For 13 crystals with the cubic perovskite structure, the shortest interatomic distances were calculated with PBEsol. The program used was the unnamed code. The table below shows the results. The mean atomic mass follows from the chemical formula alone, so it is not a calculated result.

```json
[
  {"crystal": "LaNiO3", "shortest distance (Å)": 1.89, "mean atomic mass (u)": 49.12},
  {"crystal": "CsSnBr3", "shortest distance (Å)": 2.88, "mean atomic mass (u)": 98.27},
  {"crystal": "SrRuO3", "shortest distance (Å)": 1.95, "mean atomic mass (u)": 47.34},
  {"crystal": "SrSnS3", "shortest distance (Å)": 2.49, "mean atomic mass (u)": 60.50},
  {"crystal": "BaFeO3", "shortest distance (Å)": 1.94, "mean atomic mass (u)": 48.23},
  {"crystal": "SrFeO3", "shortest distance (Å)": 1.89, "mean atomic mass (u)": 38.29},
  {"crystal": "BaMoO3", "shortest distance (Å)": 2.00, "mean atomic mass (u)": 56.26},
  {"crystal": "CsGeBr3", "shortest distance (Å)": 2.74, "mean atomic mass (u)": 89.05},
  {"crystal": "SnPbO3", "shortest distance (Å)": 2.04, "mean atomic mass (u)": 74.78},
  {"crystal": "NaNbO3", "shortest distance (Å)": 1.97, "mean atomic mass (u)": 32.78},
  {"crystal": "BaBiO3", "shortest distance (Å)": 2.18, "mean atomic mass (u)": 78.86},
  {"crystal": "LaCoO3", "shortest distance (Å)": 1.89, "mean atomic mass (u)": 49.17},
  {"crystal": "CsPbBr3", "shortest distance (Å)": 2.94, "mean atomic mass (u)": 115.96}
]
```

Consider the series CsGeBr3 2.74 Å, CsSnBr3 2.88 Å, CsPbBr3 2.94 Å. One element is replaced by the next one down the same group, and each time the shortest interatomic distance increases. Crystals with a larger shortest interatomic distance mostly have a higher mean atomic mass as well. This is a tendency, not a strict rule. NaNbO3 and LaNiO3 do not follow this tendency. NaNbO3 has the larger shortest interatomic distance (1.97 Å against 1.89 Å), but its mean atomic mass is lower (32.78 u against 49.12 u). A further exception is SrRuO3 compared with LaCoO3. The shortest interatomic distance of SrRuO3 is larger (1.95 Å versus 1.89 Å), while its mean atomic mass is lower (47.34 u versus 49.17 u). Averaged over the 3 crystals that contain bromine, the shortest interatomic distance is 2.85 Å. Averaged over the rest, it is 2.02 Å.